The table below lists the transverse speed of sound, Young's modulus, maximum zone-centre phonon frequency without LO shift and elastic constant C44 of 7 crystals of three elements, calculated with PET-OMat-S in UPET.

| crystal | structure | transverse speed of sound (km/s) | Young's modulus (GPa) | max. phonon at Γ, no LO shift (cm⁻¹) | C44 (GPa) |
|---|---|---|---|---|---|
| VAlO3 | cubic perovskite | 4.6 | 235 | 843 | 77.83 |
| Mn2Co2N | P4/mmm | 3.0 | 179 | 727 | 56.67 |
| TiMoN2 | P4/mmm | 3.4 | 228 | 456 | 40.75 |
| Mg3Se2S | I-4m2 | 2.4 | 44 | 343 | 23.18 |
| GdCrGe3 | P6_3/mmc | 2.4 | 116 | 308 | 40.05 |
| Al6Cu2Pt | P-3m1 | 2.7 | 106 | 283 | 36.78 |
| Fe2TeSe | P-6m2 | 1.5 | 45 | 168 | 13.14 |

In terms of maximum zone-centre phonon frequency without LO shift, VAlO3 comes out on top with 843 cm⁻¹, and Fe2TeSe at the bottom with 168 cm⁻¹. On the whole, elastic constant C44 increases along with maximum zone-centre phonon frequency without LO shift: where the maximum zone-centre phonon frequency without LO shift is higher, the elastic constant C44 is usually higher too. An exception is found for Mg3Se2S and GdCrGe3: Mg3Se2S has the higher maximum zone-centre phonon frequency without LO shift of the two (343 cm⁻¹ against 308 cm⁻¹), yet its elastic constant C44 is lower (23.18 GPa against 40.05 GPa).